Calculated density and shortest interatomic distance for 6 crystals of space group Cmce. Method: PBEsol. Code: the unnamed code. The mean atomic mass column comes from the formula, not from the calculations.

```
crystal	density (g/cm³)	shortest distance (Å)	mean atomic mass (u)
B	2.85	1.76	10.8
Ca2RuO4	4.79	1.91	35.0
Ga	6.07	2.48	69.7
La2CuO4	7.21	1.90	57.9
CoGe2	8.07	2.44	68.1
CoSn3	8.54	2.67	103.8
```

Trend: larger shortest interatomic distance, higher mean atomic mass. It holds for most rows, not all. Compare Ca2RuO4 and La2CuO4. Ca2RuO4 has the larger shortest interatomic distance, 1.91 Å against 1.90 Å. But its mean atomic mass is lower, 35.0 u against 57.9 u. Largest value of shortest interatomic distance is for CoSn3 (2.67 Å). Smallest is for B (1.76 Å).